### A table of formation energy, lattice parameter a and density for crystals of space group P-62m that contain hafnium

For 9 crystals of space group P-62m that contain hafnium, the formation energy, lattice parameter a and density were calculated with SevenNet-0 using SevenNet 0.13.0, and the results are given below. The mean atomic mass in the table is not a calculated result but follows directly from the formula.

| crystal | mean atomic mass (u) | formation energy (eV/atom) | a (Å) | density (g/cm³) |
|---|---|---|---|---|
| HfRhSi | 103.16 | -1.067 | 6.62 | 10.776 |
| Hf2P | 129.32 | -0.962 | 7.18 | 11.909 |
| ZrHfRe2Si2 | 116.38 | -0.772 | 7.00 | 11.986 |
| HfCoB | 82.74 | -0.699 | 6.06 | 11.630 |
| HfRhSn | 133.37 | -0.566 | 6.83 | 11.521 |
| ScHf5 | 156.23 | -0.001 | 5.54 | 11.450 |
| Hf5Cd | 167.48 | 0.017 | 5.50 | 12.580 |
| LiHf5 | 149.90 | 0.140 | 5.32 | 11.836 |
| HfFePb | 147.18 | 0.142 | 6.57 | 12.515 |

Among these crystals, the lattice parameter a is largest for Hf2P (7.18 Å) and smallest for LiHf5 (5.32 Å). Crystals with a higher formation energy mostly have a smaller lattice parameter a. An exception is ZrHfRe2Si2, whose formation energy of -0.772 eV/atom is higher than that of HfRhSi (-1.067 eV/atom), while its lattice parameter a, 7.00 Å, is larger than that of HfRhSi, 6.62 Å.